Calculated defect formation energy, outward shift of the neighbours and maximum shift of a host atom for point defects in crystals that contain silicon

The table lists the defect formation energy, outward shift of the neighbours and maximum shift of a host atom of 10 point defects in crystals that contain silicon, calculated with PET-MAD-S 1.6 in UPET.

```
crystal       crystal structure                                                            defect  defect formation energy (eV)  mean outward shift of neighbours (Å)  max. shift of a host atom (Å)
PdPtIr2Si4                   Pm                               Pt-on-Pd antisite, cell of 32 atoms                        -0.412                                 0.006                           0.03
Si3Ge7                      R3m                 Ge-on-Si antisite (site 2 of 3), cell of 30 atoms                        -0.060                                 0.045                           0.05
SiGeSnN4                     Pm                 Ge-on-Si antisite (site 1 of 2), cell of 28 atoms                         2.451                                 0.078                           0.09
HfTiSi4                    Amm2                        Si vacancy (site 3 of 4), cell of 29 atoms                         1.539                                 0.008                           0.10
W2MoSi6                    Fmmm         Si vacancy (next to 1 Mo, 5 Si and 4 W), cell of 26 atoms                         1.853                                -0.024                           0.14
SiC                      P6_3mc                  C-on-Si antisite (site 1 of 3), cell of 48 atoms                         3.239                                -0.174                           0.21
Ti3Pd3Pt2Si8                 Pm  Si vacancy (next to 3 Pd, 2 Pt, 5 Si and 3 Ti), cell of 31 atoms                         0.634                                -0.040                           0.27
Si3Sn                      R-3m              Si vacancy (next to 1 Si and 3 Sn), cell of 31 atoms                         1.475                                -0.357                           0.36
SiS2                      I-42d                                S-on-Si antisite, cell of 24 atoms                         5.820                                 0.133                           0.52
Si                         C2/m                        Si vacancy (site 1 of 4), cell of 31 atoms                         3.461                                -0.252                           0.54
```

The S-on-Si antisite in SiS2 has the highest defect formation energy in the table (5.820 eV). The lowest defect formation energy is found for the Pt-on-Pd antisite in PdPtIr2Si4 (-0.412 eV). With some exceptions, the crystals with larger maximum shifts of a host atom are also those with higher defect formation energies. The Si vacancy in Ti3Pd3Pt2Si8 and the Ge-on-Si antisite in SiGeSnN4 run against this tendency. Although the maximum shift of a host atom of the Si vacancy in Ti3Pd3Pt2Si8 is larger, 0.27 Å as against 0.09 Å, its defect formation energy (0.634 eV) is lower than that of the Ge-on-Si antisite in SiGeSnN4 (2.451 eV).

Energies of the defects refer to the neutral state and to exchange of atoms with the pure elements.